## Crystals that contain niobium: density of states near the Fermi level, formation energy and mean nearest-neighbour distance

Calculations with PBEsol in the unnamed code give the density of states near the Fermi level, formation energy and mean nearest-neighbour distance of the 9 crystals that contain niobium shown in the table.

| crystal | DOS within 0.2 eV of the Fermi level (states/eV per atom) | formation energy (eV/atom) | mean nearest-neighbour distance (Å) |
|---|---|---|---|
| NbPb2SbO6 (Pmm2) | 0.212 | −1.535 | 2.0378 |
| ZrNbGe4 (F222) | 0.314 | −0.532 | 2.6715 |
| TiTaNb2C4 (P4mm) | 0.339 | −0.744 | 2.1689 |
| Nb2N (P-31m) | 0.388 | −1.074 | 2.1459 |
| NbMoN2 (Pnnm) | 0.441 | −0.912 | 2.1819 |
| Nb2Mo3 (C2/m) | 0.539 | −0.091 | 2.7300 |
| Nb5W2 (I4/mmm) | 0.917 | −0.029 | 2.7875 |
| YNbMo2 (P2/m) | 1.000 | 0.334 | 2.7361 |
| TiNb2 (CdI2 type) | 1.428 | 0.002 | 2.7770 |

Of the crystals listed, Nb5W2 has the largest mean nearest-neighbour distance (2.7875 Å) and NbPb2SbO6 the smallest mean nearest-neighbour distance (2.0378 Å). In most cases the formation energy is higher where the mean nearest-neighbour distance is larger. Although the mean nearest-neighbour distance of Nb5W2 is larger than that of YNbMo2 (2.7875 Å against 2.7361 Å), its formation energy is lower (−0.029 eV/atom against 0.334 eV/atom).